## Maximum gap near the Fermi level, maximum shift of a host atom and outward shift of the neighbours of point defects in crystals that contain nitrogen

What the table holds is the maximum gap near the Fermi level, maximum shift of a host atom and outward shift of the neighbours of 8 point defects in crystals that contain nitrogen, and every value comes from a PBEsol calculation run in Quantum ESPRESSO 7.5.

```
crystal	crystal structure	defect	max. gap near the Fermi level (eV)	max. shift of a host atom (Å)	mean outward shift of neighbours (Å)
ZnGeN2	R-3m	N vacancy, cell of 27 atoms	0.70	0.224	-0.1
GaInN2	R3m	N vacancy (next to 1 Ga and 3 In), cell of 27 atoms	1.38	0.176	-0.1
Sn3N4	P6_3/m	N vacancy (site 1 of 2), cell of 27 atoms	0.76	0.233	-0.1
Al5GaN6	P3m1	N vacancy (site 2 of 6), cell of 47 atoms	2.44	0.081	0.0
Si2GeSn3N8	C2	Si-on-Sn antisite (site 2 of 2), cell of 28 atoms	1.22	0.344	-0.3
SrZrN2	R-3m	Zr-on-Sr antisite, cell of 52 atoms	0.40	0.295	-0.3
GaAl3N4	Pm-3m	N vacancy (next to 6 Al), cell of 31 atoms	1.79	0.029	0.0
AlBN2	P3m1	N vacancy (next to 1 B), cell of 35 atoms	2.65	0.165	0.2
```

If we look down the maximum shift of a host atom column, the Si-on-Sn antisite in Si2GeSn3N8 has the largest maximum shift of a host atom, 0.344 Å, while the N vacancy in GaAl3N4 has the smallest maximum shift of a host atom, 0.029 Å. On the whole, outward shift of the neighbours and maximum shift of a host atom pull in opposite directions, in the sense that crystals whose outward shift of the neighbours is larger mostly have a smaller maximum shift of a host atom.

Take the N vacancy in AlBN2 and the N vacancy in GaAl3N4, though. The outward shift of the neighbours of the N vacancy in AlBN2 is larger, 0.2 Å to 0.0 Å, but its maximum shift of a host atom, at 0.165 Å, is larger than the 0.029 Å of the N vacancy in GaAl3N4. Averaging the maximum shift of a host atom over the 3 crystals that contain aluminium gives 0.092 Å. Over the others it gives 0.254 Å.